### Band gap and formation energy in a set of crystals of space group R-3 that contain sulfur

This table collects PBE results for the band gap and formation energy of 6 crystals of space group R-3 that contain sulfur. I performed the calculations with CP2K 2026.2. The mean atomic mass is taken from the formula of each crystal and does not come from the computations.

```
crystal    mean atomic mass (u)  band gap (eV)  formation energy (eV/atom)
ScNbS3                     46.8            0.0                       −1.48
VMnB2S6                    32.0            0.0                       −0.55
Mn3RuS8                    43.5            0.0                       −0.52
SnPb6S7                   113.3            0.3                       −0.53
K6InAuS4                   56.2            0.9                       −0.84
Na6InAuS4                  48.2            1.0                       −0.76
```

A higher mean atomic mass mostly goes along with a larger band gap in this set. An exception is found for SnPb6S7 and Na6InAuS4: the mean atomic mass of SnPb6S7 is higher (113.3 u against 48.2 u), yet its band gap is smaller (0.3 eV against 1.0 eV).

I stress that calculations of this kind cannot tell whether every crystal here can be synthesised. Some are known only on paper.